**Crystals of space group P3m1 that contain sulfur and their formation energy, maximum zone-centre phonon frequency without LO shift and mean nearest-neighbour distance**

Below are 12 crystals of space group P3m1 that contain sulfur. The columns give their formation energy, maximum zone-centre phonon frequency without LO shift and mean nearest-neighbour distance. These values come from PET-OMat-S+D3(BJ) calculations in UPET. The mean atomic mass does not come from the calculations. The formula fixes it.

```
crystal,mean atomic mass (u),formation energy (eV/atom),"max. phonon at Γ, no LO shift (cm⁻¹)",mean nearest-neighbour distance (Å)
In4TeSeS2,91.25,-0.47,259,2.653
Zn3Pb3Te5S,123.98,-0.28,228,2.743
Sn4SeS7,64.85,-0.52,350,2.597
ZnSnS3,56.05,-0.55,392,2.446
ZrHfSe2S2,81.96,-1.51,327,2.592
Al4TeSeS2,47.33,-0.64,464,2.438
Al4TeSe2S,53.19,-0.58,453,2.472
SiSeS,46.37,-0.51,513,2.369
Ga4TeSeS2,68.70,-0.53,322,2.444
Hg3TeSeS,140.07,-0.12,258,2.662
Hg6Te2Se3S,143.98,-0.12,247,2.676
Sn3Se5S,87.01,-0.40,300,2.706
```

- The highest maximum zone-centre phonon frequency without LO shift belongs to SiSeS, with 513 cm⁻¹. The lowest belongs to Zn3Pb3Te5S, with 228 cm⁻¹.
- The maximum zone-centre phonon frequency without LO shift mostly falls as the mean atomic mass grows. A few crystals may break this pattern.
- An exception: ZrHfSe2S2 has a mean atomic mass of 81.96 u, above the 68.70 u of Ga4TeSeS2. Its maximum zone-centre phonon frequency without LO shift, 327 cm⁻¹, is higher than the 322 cm⁻¹ of Ga4TeSeS2.